For 13 crystals of space group P6_3/mmc that contain phosphorus, the formation energy and mean nearest-neighbour distance were calculated with PBEsol using Quantum ESPRESSO and are given below.

```
crystal  formation energy (eV/atom)  mean nearest-neighbour distance (Å)
WP                             0.27                               2.3445
KSnP                          -0.09                               2.9852
Ru2P3                         -0.14                               2.3516
K3P                           -0.23                               3.2529
AlP                           -0.32                               2.3463
KZnP                          -0.45                               2.6956
MoP                           -0.74                               2.4341
BaAgP                         -0.77                               2.8349
BaCuP                         -0.77                               2.6883
V2PC                          -0.81                               2.1361
Zr2P2S                        -0.88                               2.6206
Nb2PC                         -0.90                               2.2963
ScTaP2                        -1.16                               2.5353
```

Within this set, the mean nearest-neighbour distance gives no clear indication of the formation energy.